The table gives the maximum shift of a host atom and outward shift of the neighbours calculated for 11 point defects in crystals that contain selenium. The calculations were performed with VASP 6.6.1 at the rev-vdW-DF2 level.

| crystal | crystal structure | defect | max. shift of a host atom (Å) | mean outward shift of neighbours (Å) |
|---|---|---|---|---|
| W3MoTe3Se5 | P3m1 | Te-on-W antisite (site 2 of 3), cell of 36 atoms | 0.62 | 0.303 |
| Ga2SeS | R3m | S vacancy, cell of 27 atoms | 0.25 | -0.219 |
| TaMoSeS3 | P3m1 | Mo-on-Se antisite, cell of 24 atoms | 0.24 | -0.188 |
| W3MoSe8 | P-6m2 | Se-on-W antisite (site 2 of 2), cell of 36 atoms | 0.19 | 0.138 |
| Bi3TeSe2 | P3m1 | Bi vacancy (site 6 of 6), cell of 35 atoms | 0.17 | 0.097 |
| ZrHf2Se4S2 | P3m1 | Se vacancy (site 4 of 4), cell of 35 atoms | 0.06 | 0.055 |
| Ga4Se3S | P3m1 | S-on-Se antisite (site 4 of 6), cell of 48 atoms | 0.05 | -0.055 |
| TaWSe2S2 | P3m1 | W-on-Ta antisite, cell of 24 atoms | 0.05 | -0.029 |
| Mo2TeSe2S | P3m1 | Te-on-Se antisite (site 2 of 2), cell of 24 atoms | 0.04 | 0.043 |
| CrMoSe2S2 | P3m1 | Se-on-S antisite (next to 3 Cr), cell of 24 atoms | 0.04 | 0.042 |
| WMoTe2SeS | Cm | Se-on-S antisite (site 1 of 2), cell of 24 atoms | 0.03 | 0.027 |

The smallest maximum shift of a host atom is obtained for the Se-on-S antisite in WMoTe2SeS, with 0.03 Å, and the largest for the Te-on-W antisite in W3MoTe3Se5, with 0.62 Å. When the maximum shift of a host atom is compared with the outward shift of the neighbours, no clear pattern emerges. The 8 crystals that contain sulfur have a mean maximum shift of a host atom of 0.10 Å, compared with 0.33 Å for the others.